For 13 crystals that contain oxygen, the formation energy and mean nearest-neighbour distance were calculated with PBE using VASP, and the results are given below.

```
crystal             formation energy (eV/atom)  mean nearest-neighbour distance (Å)
Y4SbClO4 (P2/m)                         -2.887                                2.412
Sb4PClO4 (C2/m)                         -0.885                                2.278
In2O (Pn-3m)                            -0.310                                2.225
Na7InO4 (P2/m)                          -0.931                                2.195
BaCaRu2O6 (P4/mmm)                      -1.724                                2.138
HfTeO4 (Cmmm)                           -2.155                                2.116
SrTiO3 (P3m1)                           -2.771                                2.101
Cu2HgSnO4 (I-42m)                       -0.633                                2.083
HfMoO4 (P2_1)                           -2.566                                2.058
Ni3TeO6 (R3)                            -0.833                                2.009
NaLiCu2O4 (P-1)                         -1.032                                1.946
HfV3O8 (Cmmm)                           -2.621                                1.944
Zn3P2O8 (C2/c)                          -1.953                                1.636
```

The mean nearest-neighbour distance and the formation energy show no clear relation in this table.